Calculated values of effective hole mass, Poisson's ratio and Young's modulus follow for 12 crystals of space group P-43m. Method: PBEsol. Program: Quantum ESPRESSO.

| crystal | hole mass (mₑ) | Poisson's ratio | Young's modulus (GPa) |
|---|---|---|---|
| Nb4Fe4Sb3As | 1.154 | 0.29 | 234 |
| Be4SeS3 | 0.420 | 0.22 | 153 |
| Y3ScPt4Sb4 | 0.134 | 0.29 | 142 |
| MgZn3O4 | 0.610 | 0.37 | 110 |
| Al4Sb3As | 0.175 | 0.27 | 80 |
| Sn3P4 | 0.371 | 0.22 | 72 |
| MgZn3Te4 | 0.226 | 0.32 | 51 |
| Cd4SeS3 | 0.225 | 0.37 | 46 |
| Cd4Se3S | 0.155 | 0.37 | 43 |
| Cu4Br3Cl | 0.426 | 0.40 | 34 |
| Cu4BrCl3 | 0.606 | 0.41 | 31 |
| Na3CaYTe4 | 0.873 | 0.40 | 17 |

Nb4Fe4Sb3As has the highest Young's modulus in the table, at 234 GPa. Na3CaYTe4 has the lowest, at 17 GPa. Sorting by Young's modulus roughly reverses the order by Poisson's ratio. A higher Young's modulus mostly means a lower Poisson's ratio. The trend fails for Nb4Fe4Sb3As and Sn3P4. Of the two, Nb4Fe4Sb3As has the higher Young's modulus, at 234 GPa against 72 GPa. Yet its Poisson's ratio of 0.29 is higher than the 0.22 of Sn3P4. Grouped by whether they contain antimony: mean Young's modulus is 152 GPa for the 3 that do and 62 GPa for those that do not.